### Tungsten-doped crystals and their substitution energy and density of states near the Fermi level

The table lists the substitution energy and density of states near the Fermi level of 12 tungsten-doped crystals, as calculated with r2SCAN in VASP.

```
crystal     crystal structure                     defect  substitution energy (eV)  DOS within 0.4 eV of the Fermi level (states/eV per atom)
Ti4O5                    I4/m  W-doped, cell of 36 atoms                      4.74                                                      0.426
HfTiN2                 P4/mmm  W-doped, cell of 32 atoms                      3.88                                                      0.401
ZrHfN2                  P-6m2  W-doped, cell of 36 atoms                      3.63                                                      0.261
Zr2HfTiSi4                 Pm  W-doped, cell of 32 atoms                      2.18                                                      0.339
TaNb4N5                 P-6m2  W-doped, cell of 40 atoms                      1.64                                                      0.074
Ti3PtSi4                   Pm  W-doped, cell of 32 atoms                      1.64                                                      0.546
Co                        fcc  W-doped, cell of 27 atoms                      1.42                                                      0.779
Sc2C                CdI2 type  W-doped, cell of 27 atoms                      1.21                                                      0.791
Nb2Cr2CN                 P4mm  W-doped, cell of 24 atoms                      1.13                                                      0.412
Ta2NbP3                  Amm2  W-doped, cell of 30 atoms                      0.97                                                      0.182
Cu3SbSe4                I-42m  W-doped, cell of 32 atoms                      0.28                                                      0.287
Pd                        fcc  W-doped, cell of 27 atoms                     −1.30                                                      1.364
```

The highest density of states near the Fermi level in the table is found for W-doped Pd (1.364 states/eV per atom), the lowest for W-doped TaNb4N5 (0.074 states/eV per atom). No clear relation between the substitution energy and the density of states near the Fermi level is apparent in this table. Defect energies are stated for neutral defects, with atoms exchanged with the pure elements.